For 10 crystals that contain sulfur we give the mean nearest-neighbour distance, shear modulus, band gap and bulk modulus. All values were computed with PBE using VASP 6.6.1. Calculations of this kind do not show whether all of these crystals can be made, and some exist only on paper.

```
crystal      structure  mean nearest-neighbour distance (Å)  shear modulus (GPa)  band gap (eV)  bulk modulus (GPa)
Ge4Te3S          Pm-3m                               2.9483                   42           0.00                51.0
Cd4Se3S          Pm-3m                               2.8428                   29           0.00                63.8
HgS          rock salt                               2.7887                   16           0.00                66.8
LuS          NiAs type                               2.7226                   52           0.00               100.2
Zn6Te4SeS         C222                               2.5471                   24           0.95                48.4
MgZn3Te2S2        P3m1                               2.4971                   23           0.50                50.2
Zn2Cd2SeS3          Pm                               2.4439                   21           0.87                56.0
BeHgS2             R3m                               2.2142                   27           0.82                62.9
SiSeS       I2_12_12_1                               2.2089                   17           2.51                21.9
Sr2PtSO6          I4/m                               1.9360                   43           1.37               126.5
```

Where the band gap is larger, the mean nearest-neighbour distance is mostly smaller. Compare Zn6Te4SeS with BeHgS2: the band gap is 0.95 eV and 0.82 eV respectively, so Zn6Te4SeS has the larger band gap, yet its mean nearest-neighbour distance is larger (2.5471 Å against 2.2142 Å). The largest mean nearest-neighbour distance belongs to Ge4Te3S (2.9483 Å) and the smallest to Sr2PtSO6 (1.9360 Å).